The distance to the site's neighbours and change in volume per atom shown here for 18 point defects in crystals that contain arsenic were obtained by calculation, with SevenNet-l3i5 as the method and SevenNet as the program.

| crystal | crystal structure | defect | mean distance to neighbours (Å) | change in volume (%) |
|---|---|---|---|---|
| BAsC2 | Pmm2 | 25% O, +1% biaxial strain in the (100) plane | 2.17 | 14.889 |
| GaInAs2 | P3m1 | Pb-doped, cell of 36 atoms | 2.80 | 2.000 |
| GaAs | zinc blende | 6.25% Sb | 2.68 | 1.852 |
| Al2In2AsP3 | R3m | Sn-doped, cell of 32 atoms | 2.64 | 1.688 |
| MgVAs2 | P6_3/mmc | Ga-doped, cell of 32 atoms | 2.77 | 1.586 |
| Nb3AsP2 | C2 | 25% Si | 2.61 | 1.344 |
| Ga3Sb2As | P3m1 | Ge-doped, cell of 24 atoms | 2.68 | 0.893 |
| GaInAsP | R3m | Si-doped, cell of 28 atoms | 2.53 | 0.793 |
| AlGaAsN | P3m1 | 25% Ge | 1.88 | 0.729 |
| Al2InSbAs2 | Imm2 | Ga-doped, cell of 30 atoms | 2.55 | 0.086 |
| AlAs | rock salt | Se-doped, cell of 54 atoms | 2.69 | -0.034 |
| GaAlAs2 | Cm | Zn-doped, cell of 32 atoms | 2.49 | -0.207 |
| Ga4BiAs3 | Pmm2 | 8.33% Si | 2.44 | -0.298 |
| Ca2AuAs | Immm | 12.5% Na, −3% biaxial strain in the (110) plane | 3.31 | -0.862 |
| In4Sb3As | Amm2 | 25% Cd | 2.78 | -0.955 |
| CuAsS | Pnma | Co-doped, cell of 24 atoms | 2.22 | -1.211 |
| Al2GaSb2As | P3m1 | Si-doped, cell of 24 atoms | 2.47 | -1.751 |
| Ga3In2Sb2As3 | R3m | Si-doped, cell of 30 atoms | 2.53 | -1.853 |

The largest distance to the site's neighbours in the table belongs to Ca2AuAs with 12.5% Na, at 3.31 Å, and the smallest to AlGaAsN with 25% Ge, at 1.88 Å. In this set, the change in volume per atom does not follow the distance to the site's neighbours in any recognisable way.